For 12 crystals of space group P4/mmm that contain oxygen, the table gives the density and mean nearest-neighbour distance. These values come from calculations with PBEsol, carried out in SIESTA. The mean atomic mass is not a calculated result. It follows directly from the formula.

<table>
<tr><th>crystal</th><th>density (g/cm³)</th><th>mean nearest-neighbour distance (Å)</th><th>mean atomic mass (u)</th></tr>
<tr><td>LiZr2AlO6</td><td>3.97</td><td>2.159</td><td>31.2</td></tr>
<tr><td>LiAlSn2O6</td><td>4.80</td><td>2.148</td><td>36.7</td></tr>
<tr><td>Sr2ZrTiO6</td><td>5.23</td><td>2.135</td><td>41.0</td></tr>
<tr><td>TaClO2</td><td>5.65</td><td>2.059</td><td>62.1</td></tr>
<tr><td>WMoO6</td><td>5.66</td><td>1.903</td><td>47.0</td></tr>
<tr><td>OsTcO6</td><td>6.11</td><td>1.866</td><td>47.9</td></tr>
<tr><td>TaBrO2</td><td>6.28</td><td>2.096</td><td>73.2</td></tr>
<tr><td>TaO2F</td><td>6.39</td><td>1.952</td><td>58.0</td></tr>
<tr><td>Re3MoO12</td><td>6.59</td><td>1.871</td><td>52.9</td></tr>
<tr><td>Sr2TaAlO6</td><td>6.62</td><td>2.085</td><td>47.9</td></tr>
<tr><td>KNaTa2O6</td><td>6.94</td><td>2.145</td><td>52.0</td></tr>
<tr><td>ScPb2SbO6</td><td>8.32</td><td>2.177</td><td>67.7</td></tr>
</table>

Of all the crystals listed, ScPb2SbO6 has the largest mean nearest-neighbour distance (2.177 Å) and OsTcO6 the smallest (1.866 Å). Between the mean nearest-neighbour distance and the mean atomic mass there is no clear relation in this table.